**The maximum shift of a host atom and outward shift of the neighbours of some point defects in crystals that contain aluminium**

We calculated the maximum shift of a host atom and outward shift of the neighbours of 11 point defects in crystals that contain aluminium with PBEsol. The calculations were run in the unnamed code. The results are in the table.

| crystal | crystal structure | defect | max. shift of a host atom (Å) | mean outward shift of neighbours (Å) |
|---|---|---|---|---|
| Ti4Al5Ag | P4/mmm | Al vacancy (site 1 of 3), cell of 39 atoms | 0.059 | -0.01 |
| AlP | zinc blende | Al vacancy, cell of 53 atoms | 0.060 | -0.06 |
| Ba2TaAlO6 | Fm-3m | Ba vacancy, cell of 39 atoms | 0.091 | 0.03 |
| Al4CoCu2Ir | Cmm2 | Ir vacancy, cell of 31 atoms | 0.095 | -0.02 |
| Al2Ga2As3P | P-4m2 | Al-on-As antisite (next to 2 Al and 2 Ga), +0.5% biaxial strain in the (001) plane, cell of 32 atoms | 0.102 | 0.08 |
| AlN | – | N vacancy, sheet, cell of 31 atoms | 0.117 | -0.12 |
| Al3Cu | C2/m | Cu-on-Al antisite (next to 9 Al and 3 Cu), cell of 48 atoms | 0.151 | -0.04 |
| AlIn5Sb2P4 | P3m1 | Al-on-Sb antisite (site 2 of 2), cell of 36 atoms | 0.231 | -0.16 |
| Ga3AlAs4 | P-43m | Al vacancy, cell of 63 atoms | 0.288 | -0.29 |
| Al5GaSb6 | Cm | Sb vacancy (site 6 of 6), cell of 35 atoms | 0.606 | -0.25 |
| AlCd2AgTe4 | Pmm2 | Te vacancy (next to 2 Al and 2 Cd), cell of 31 atoms | 0.937 | -0.15 |

The largest outward shift of the neighbours belongs to the Al-on-As antisite in Al2Ga2As3P, with 0.08 Å. The smallest outward shift of the neighbours belongs to the Al vacancy in Ga3AlAs4, with -0.29 Å. There is a trend in the table. Crystals with a larger outward shift of the neighbours tend to have a smaller maximum shift of a host atom. The Al-on-As antisite in Al2Ga2As3P and the Al vacancy in AlP go against this trend. The outward shift of the neighbours of the Al-on-As antisite in Al2Ga2As3P is larger (0.08 Å against -0.06 Å). But its maximum shift of a host atom is larger (0.102 Å against 0.060 Å). The Te vacancy in AlCd2AgTe4 and the Al vacancy in Ga3AlAs4 are also an exception. The Te vacancy in AlCd2AgTe4 has the larger outward shift of the neighbours (-0.15 Å against -0.29 Å), but its maximum shift of a host atom is larger (0.937 Å against 0.288 Å).